Overview of elastic constant C12 and volume per atom for crystals of space group P-6m2

Below are 6 crystals of space group P-6m2 with their elastic constant C12 and volume per atom. All values were calculated with PBE in VASP 6.6.1.

```
crystal    C12 (GPa)  volume per atom (Å³)
La2CdP2Te         34                  34.8
InNi4Sb          166                  14.1
Ca3ZnO4           89                  15.7
TiMoCS            97                  12.7
YAlN2            159                  14.2
MgSc2SiO6        179                  11.0
```

La2CdP2Te has the largest volume per atom in the table, at 34.8 Å³, and MgSc2SiO6 the smallest, at 11.0 Å³. The table suggests that the elastic constant C12 tends to be lower in crystals whose volume per atom is larger, at least as a rule. InNi4Sb has a larger volume per atom than TiMoCS (14.1 Å³ against 12.7 Å³), but its elastic constant C12, 166 GPa, is higher than that of TiMoCS, 97 GPa.